The following data cover 17 crystals that contain oxygen. Their density and mean nearest-neighbour distance were calculated with PET-MAD-S 1.6, using UPET. The mean atomic mass is not a calculated result but follows from the formula.

| crystal | structure | mean atomic mass (u) | density (g/cm³) | mean nearest-neighbour distance (Å) |
|---|---|---|---|---|
| TiSi3O8 | Cmmm | 21.68 | 4.28 | 1.788 |
| TiO2 | P4_12_12 | 26.62 | 1.83 | 1.805 |
| TiO2 | C2/c | 26.62 | 2.74 | 1.807 |
| V2Zn2O7 | C2/m | 31.33 | 4.31 | 1.764 |
| ScZnGaO4 | R3m | 34.87 | 5.14 | 1.966 |
| VCdAsO6 | P-1 | 37.14 | 5.15 | 1.772 |
| NiCu2O3 | P4_2/mmc | 38.96 | 6.27 | 1.900 |
| GeSnO4 | Pmmm | 42.56 | 6.55 | 1.946 |
| Rb2AgPO4 | P2_1/m | 46.72 | 4.67 | 1.968 |
| LuVO4 | I4_1/amd | 48.32 | 6.30 | 1.795 |
| HfTiO4 | Cmmm | 48.39 | 7.01 | 1.985 |
| TiWO4 | I-4m2 | 49.28 | 7.36 | 1.960 |
| BaSrZr2O6 | Imm2 | 50.34 | 5.81 | 2.201 |
| GaAgO2 | P6_3/mmc | 52.40 | 7.26 | 2.021 |
| Cu2PdPtO4 | P2/m | 61.57 | 9.14 | 1.902 |
| Ba2PbO4 | I4/mmm | 77.98 | 7.25 | 2.271 |
| W4BO | I-4m2 | 127.03 | 16.85 | 2.171 |

The mean atomic masses and mean nearest-neighbour distances broadly rise together: crystals with a higher mean atomic mass mostly show a larger mean nearest-neighbour distance. The tendency does not hold for LuVO4 and ScZnGaO4. Here the crystal with the higher mean atomic mass, LuVO4 (48.32 u against 34.87 u), has the smaller mean nearest-neighbour distance (1.795 Å against 1.966 Å). The comparison of Cu2PdPtO4 with Rb2AgPO4 gives a further exception. The mean atomic mass is 61.57 u for Cu2PdPtO4 and 46.72 u for Rb2AgPO4, so Cu2PdPtO4 has the higher mean atomic mass, yet its mean nearest-neighbour distance of 1.902 Å is smaller than the value of 1.968 Å for Rb2AgPO4. Of the crystals listed, Ba2PbO4 has the largest mean nearest-neighbour distance (2.271 Å) and V2Zn2O7 the smallest mean nearest-neighbour distance (1.764 Å).